Each of the 6 crystals of two elements in the table was calculated with RPBE in VASP, and the columns give the resulting maximum zone-centre phonon frequency without LO shift, product of resistivity and mean free path and formation energy.

```
crystal  structure  max. phonon at Γ, no LO shift (cm⁻¹)  resistivity × mean free path (×10⁻¹⁶ Ω m²)  formation energy (eV/atom)
ZrN      rock salt                                   464                                       6.772                     -1.5768
HfN      rock salt                                   474                                       6.694                     -1.5579
TiN      rock salt                                   487                                       6.147                     -1.5437
HfC      rock salt                                   417                                      27.268                     -1.0055
AlIr     CsCl type                                   275                                      22.946                     -0.9376
AlCo     CsCl type                                   320                                      17.466                     -0.5768
```

As a tendency, product of resistivity and mean free path and maximum zone-centre phonon frequency without LO shift move in opposite directions across these crystals. Against this tendency, HfC combines a larger product of resistivity and mean free path than AlIr (27.268 ×10⁻¹⁶ Ω m² against 22.946 ×10⁻¹⁶ Ω m²) with a maximum zone-centre phonon frequency without LO shift that is higher (417 cm⁻¹ against 275 cm⁻¹).

The 3 crystals that contain nitrogen have a mean product of resistivity and mean free path of 6.538 ×10⁻¹⁶ Ω m², the others a mean of 22.560 ×10⁻¹⁶ Ω m². Of all entries, HfC has the largest product of resistivity and mean free path, 27.268 ×10⁻¹⁶ Ω m², and TiN the smallest, 6.147 ×10⁻¹⁶ Ω m².